## Point defects in crystals that contain mercury, with calculated gap between filled and empty levels and substitution energy

The table below lists the gap between filled and empty levels and substitution energy of 6 point defects in crystals that contain mercury, all calculated with PBE+D3(BJ) in CP2K.

| crystal | crystal structure | defect | gap between filled and empty levels (eV) | substitution energy (eV) |
|---|---|---|---|---|
| Zn2HgTe2Se | I-4m2 | Li-doped, cell of 30 atoms | 0.00 | -1.019 |
| Hg2TeS | P3m1 | Ag-doped, cell of 36 atoms | 0.00 | 0.381 |
| CdHgBr4 | P-4m2 | Te-doped, +0.75% biaxial strain in the (001) plane, cell of 24 atoms | 0.35 | 1.495 |
| ZnCd2HgTe4 | I-4 | Bi-doped, cell of 32 atoms | 0.00 | 1.508 |
| CdHgI2Br2 | P-4m2 | Te-doped, cell of 24 atoms | 0.22 | 1.912 |
| MgHgSe2 | P-4m2 | Sb-doped, cell of 32 atoms | 0.00 | 2.312 |

The substitution energy is highest for Sb-doped MgHgSe2 and lowest for Li-doped Zn2HgTe2Se, with values of 2.312 eV and -1.019 eV respectively. Comparing the gap between filled and empty levels with the substitution energy across the table reveals no consistent pattern. For the 3 entries that contain tellurium, the substitution energy averages 0.290 eV. The corresponding mean for the other entries is 1.906 eV. Only neutral defects are treated, and the energies assume that atoms are exchanged with the pure elements.